The table below lists the change in volume per atom, distance to the site's neighbours and substitution energy of 11 point defects in crystals that contain selenium, all of which were calculated with LDA in the unnamed code.

| crystal | crystal structure | defect | change in volume (%) | mean distance to neighbours (Å) | substitution energy (eV) |
|---|---|---|---|---|---|
| ZnCdTeSe | R3m | Bi-doped, cell of 28 atoms | 2.918 | 2.95 | 1.53 |
| ZrHfAs3Se | Cmm2 | P-doped, +3% biaxial strain in the (110) plane, cell of 24 atoms | -0.304 | 2.80 | 0.00 |
| Mg4P2Se | P4/mmm | Sb-doped, cell of 28 atoms | 2.337 | 2.74 | 2.92 |
| W2Se3S | P3m1 | Sb-doped, cell of 24 atoms | 1.010 | 2.73 | 2.12 |
| Mg3Cd5Te6Se2 | R3m | Sb-doped, cell of 48 atoms | -0.184 | 2.71 | 1.64 |
| Ti2Se3S | P3m1 | As-doped, cell of 24 atoms | -0.957 | 2.53 | 1.43 |
| HgSe | R3m | P-doped, −1.2% biaxial strain in the (111) plane, cell of 32 atoms | -0.889 | 2.43 | 0.93 |
| ZnCu2GeSe4 | I-4 | Pt-doped, cell of 32 atoms | 0.933 | 2.42 | 1.16 |
| Li3PSeS3 | Cm | Cl-doped, cell of 64 atoms | 0.183 | 2.41 | -0.65 |
| Cr2CuSe4 | spinel | Co-doped, cell of 28 atoms | -1.358 | 2.37 | 0.28 |
| CsAg4Se3 | P4/mmm | N-doped, cell of 32 atoms | -1.288 | 2.11 | 3.56 |

There is a tendency in the table for a larger distance to the site's neighbours to go together with a larger change in volume per atom, even if not every crystal fits it. P-doped ZrHfAs3Se does not follow this trend, however: its distance to the site's neighbours is larger than that of Pt-doped ZnCu2GeSe4 (2.80 Å against 2.42 Å), yet its change in volume per atom, -0.304 %, is smaller than the 0.933 % of Pt-doped ZnCu2GeSe4. Likewise, when As-doped Ti2Se3S is compared with Cl-doped Li3PSeS3, the distance to the site's neighbours is larger for As-doped Ti2Se3S (2.53 Å rather than 2.41 Å), and yet its change in volume per atom is smaller (-0.957 % rather than 0.183 %). At 2.918 %, the change in volume per atom of Bi-doped ZnCdTeSe is the largest in the table, whereas Co-doped Cr2CuSe4 has the smallest change in volume per atom, with -1.358 %. The crystals Sb-doped Mg4P2Se and Sb-doped Mg3Cd5Te6Se2 show that a similar distance to the site's neighbours does not mean a similar change in volume per atom, since their distance to the site's neighbours values are 2.74 Å and 2.71 Å but their change in volume per atom values are 2.337 % and -0.184 %. Only neutral defects are considered, and their energies are relative to the pure elements with which atoms are exchanged.